Here you will find 9 crystals that contain indium, each with its elastic constant C33 and volume per atom as calculated in MACE 0.3.16 at the MACE-MPA-0+D3(BJ) level.

| crystal | structure | C33 (GPa) | volume per atom (Å³) |
|---|---|---|---|
| AlGaIn3Sb5 | R3m | 88.9 | 32.285 |
| In4SbAsP2 | P-42m | 74.9 | 28.639 |
| In6SbAs2P3 | P3m1 | 100.1 | 28.133 |
| AlGaIn2Se6 | P-6m2 | 116.5 | 24.361 |
| Al2GaIn4P7 | R3m | 149.6 | 23.399 |
| LaIn2PO6 | P-3m1 | 156.9 | 14.372 |
| ScAl2InN4 | P3m1 | 279.8 | 12.549 |
| Sc2GaInO6 | R-3 | 191.4 | 12.218 |
| Al3InO6 | R-3 | 293.7 | 10.518 |

Of all the crystals listed, AlGaIn3Sb5 comes out with the largest volume per atom (32.285 Å³), while Al3InO6 has the smallest (10.518 Å³). Crystals with a higher elastic constant C33 mostly have a smaller volume per atom.

AlGaIn3Sb5 does not fit this tendency. Its elastic constant C33 is higher than that of In4SbAsP2 (88.9 GPa against 74.9 GPa), yet its volume per atom is larger (32.285 Å³ against 28.639 Å³). The 3 crystals that contain antimony have a mean volume per atom of 29.686 Å³, the others one of 16.236 Å³. Calculations of this kind do not show whether all of these crystals can actually be made, and some of them exist only on paper.